**Results for crystals of space group P-3m1 that contain cadmium: lattice parameters a**

We calculate lattice parameters a for 8 crystals of space group P-3m1 that contain cadmium with optB88-vdW, running CP2K 2026.2, and list the results below. Unlike the other columns, the mean atomic mass is read off the formula rather than computed.

\begin{tabular}{lrr}
\hline
crystal & mean atomic mass (u) & a (Å) \\
\hline
Ca3Tl2Cd & 106.9 & 5.467 \\
SrCd2Sb2 & 111.2 & 4.821 \\
SrCd2As2 & 92.5 & 4.537 \\
CaCd2As2 & 82.9 & 4.460 \\
CdGe2I6 & 113.2 & 4.313 \\
CdGe2Br6 & 81.9 & 4.056 \\
CdGe2Cl6 & 52.3 & 3.925 \\
CdH2O2 & 29.3 & 3.579 \\
\hline
\end{tabular}

Among these crystals, Ca3Tl2Cd shows the largest lattice parameter a (5.467 Å), while CdH2O2 shows the smallest (3.579 Å). The lattice parameter a and the mean atomic mass tend to rise together here: a larger lattice parameter a usually comes with a higher mean atomic mass. Not every pair follows the pattern. For Ca3Tl2Cd and CdGe2I6, the lattice parameters a are 5.467 Å and 4.313 Å, so Ca3Tl2Cd has the larger lattice parameter a, yet the mean atomic masses are 106.9 u and 113.2 u, and the mean atomic mass of Ca3Tl2Cd is the lower one. We follow one element down its group while the rest stays fixed: CdGe2Cl6 3.925 Å, CdGe2Br6 4.056 Å, CdGe2I6 4.313 Å. The lattice parameter a grows at every step.